### Computed change in volume per atom, density of states near the Fermi level and distance to the site's neighbours across point defects in crystals that contain selenium

The table below lists change in volume per atom, density of states near the Fermi level and distance to the site's neighbours for 9 point defects in crystals that contain selenium, all calculated at the r2SCAN level with the unnamed plane-wave code.

```
crystal    crystal structure                      defect  change in volume (%)  DOS within 0.4 eV of the Fermi level (states/eV per atom)  mean distance to neighbours (Å)
In5CuSe8               F-43m  Co-doped, cell of 28 atoms                 -3.41                                                      0.209                            2.480
Ni3Se4                  C2/m                     6.25% S                 -0.95                                                      0.611                            2.386
Cd2SnSe2S               P3m1                    12.5% Ga                 -0.84                                                      0.135                            2.806
Ti3Se4                P6_3/m  Cl-doped, cell of 28 atoms                 -0.33                                                      0.614                            2.597
Ti5Se4                  I4/m  Br-doped, cell of 27 atoms                 -0.06                                                      0.708                            2.677
Cu3AsSe4               I-42m  Mo-doped, cell of 32 atoms                  0.00                                                      0.330                            2.378
BiAsSe                  Pnma  Sn-doped, cell of 24 atoms                  0.54                                                      0.166                            2.822
GaCuSe2                 P3m1  Sn-doped, cell of 36 atoms                  1.38                                                      0.143                            2.916
Bi2Se                  P-3m1  Cl-doped, cell of 36 atoms                  1.47                                                      0.459                            3.305
```

With some exceptions, the crystals whose distance to the site's neighbours is larger also show a larger change in volume per atom. For Cd2SnSe2S with 12.5% Ga and Mo-doped Cu3AsSe4, things go the other way: Cd2SnSe2S with 12.5% Ga leads in distance to the site's neighbours with 2.806 Å against 2.378 Å, but its change in volume per atom is smaller, at -0.84 % compared with 0.00 %. The largest change in volume per atom in the table belongs to Cl-doped Bi2Se, at 1.47 %, and the smallest to Co-doped In5CuSe8, at -3.41 %.